### Calculated elastic constant C44, density and band gap of crystals of space group Fm-3m

For 16 crystals of space group Fm-3m, elastic constant C44, density and band gap were calculated with PBEsol using VASP. The results are given below.

```
crystal     C44 (GPa)  density (g/cm³)  band gap (eV)
Cs2SnF6             6            4.376           5.68
Rb2NaInF6          20            4.293           5.42
Na2PtH6            18            4.332           3.35
Cs2CdPbCl6          7            4.190           2.34
Ag2SiF6             9            5.348           2.15
Rb2TiCl6            9            2.967           2.10
Cs2InAgF6          13            5.465           1.86
Sr6GeO8            53            4.846           1.68
SrTi2SnO6         102            5.576           1.41
Li3As              61            2.832           1.17
Nb3Al              22            7.432           0.00
Fe3Pd             101            9.181           0.00
CsLaTa2O6          67            9.045           0.00
NbW3              117           16.660           0.00
CuPt7             109           20.316           0.00
Cu7W               93           10.763           0.00
```

- NbW3 has the highest elastic constant C44, at 117 GPa. Cs2SnF6 has the lowest, at 6 GPa.
- A larger band gap mostly goes with a lower elastic constant C44 in this table.
- The tendency does not hold for SrTi2SnO6 compared with Nb3Al. With band gap values of 1.41 eV and 0.00 eV, their elastic constants C44 are 102 GPa and 22 GPa, so the elastic constant C44 of SrTi2SnO6 is higher.
- The 4 crystals that contain fluorine have a mean elastic constant C44 of 12 GPa. For the others the mean is 63 GPa.

The band gaps here come from PBEsol, which usually gives smaller values than measurement.